For 10 crystals that contain gallium, we calculated volume per atom and density with PBE, using VASP 6.6.1. The results are given in the following table. Note on the table: the mean atomic mass follows from the formula and is not an output of the calculations.

| crystal | structure | mean atomic mass (u) | volume per atom (Å³) | density (g/cm³) |
|---|---|---|---|---|
| GaHgS | P4/mmm | 100.8 | 24.2 | 6.9 |
| GaAs3 | Pm-3n | 73.6 | 19.7 | 6.2 |
| GaInBN3 | P1 | 39.6 | 11.6 | 5.7 |
| AlGa5N6 | P3m1 | 38.3 | 11.6 | 5.5 |
| Ga4Sb3P | Pmm2 | 84.4 | 27.5 | 5.1 |
| Ga2PN | P-4m2 | 46.1 | 15.9 | 4.8 |
| Ga2O | Cmmm | 51.8 | 18.8 | 4.6 |
| GaS5 | P-62m | 38.3 | 17.6 | 3.6 |
| Sc2GaS | P-4m2 | 47.9 | 25.7 | 3.1 |
| NaCaGaS3O12 | R3c | 23.4 | 14.4 | 2.7 |

- The 3 crystals that contain nitrogen have a mean volume per atom of 13.0 Å³, the others one of 21.1 Å³.
- When the crystals are compared pairwise, the one with the higher mean atomic mass mostly has the larger volume per atom too.
- Against this trend, GaAs3 has a higher mean atomic mass than Sc2GaS (73.6 u versus 47.9 u), and still the volume per atom of GaAs3 is smaller: 19.7 Å³ against 25.7 Å³.